The table lists the minimum direct gaps of 9 crystals that contain oxygen, calculated with optB88-vdW in Quantum ESPRESSO 7.5. All structures had been relaxed with PBEsol prior to the calculations reported here. Mean atomic masses in the table follow from the formulas and are not outputs of the calculations.

```
crystal    structure  minimum direct gap (eV)  mean atomic mass (u)
TaAgO3          R-3c                    1.987                  67.4
HfSn3O8         Cmmm                    1.947                  55.2
Ba2ZnMoO6      Fm-3m                    2.450                  53.2
NaTaO3           R3c                    2.834                  50.4
Sr2ZrTiO6       I4/m                    2.780                  41.0
Y3ScO6            R3                    4.732                  40.8
YCO             C2/m                    3.123                  39.0
Si2GeO6         C222                    4.639                  25.0
Mg4ZnO5         I4/m                    4.064                  24.3
```

The minimum direct gap is largest for Y3ScO6, with 4.732 eV, and smallest for HfSn3O8, with 1.947 eV. A higher mean atomic mass tends to go with a smaller minimum direct gap, although not in every case. One departure from the trend concerns Y3ScO6 and Mg4ZnO5. The mean atomic mass is 40.8 u for Y3ScO6 and 24.3 u for Mg4ZnO5, while the minimum direct gap is 4.732 eV and 4.064 eV respectively, so the minimum direct gap of Y3ScO6 is larger. Although their mean atomic mass is almost equal (41.0 u for Sr2ZrTiO6, 40.8 u for Y3ScO6), the two crystals differ markedly in minimum direct gap, with 2.780 eV and 4.732 eV.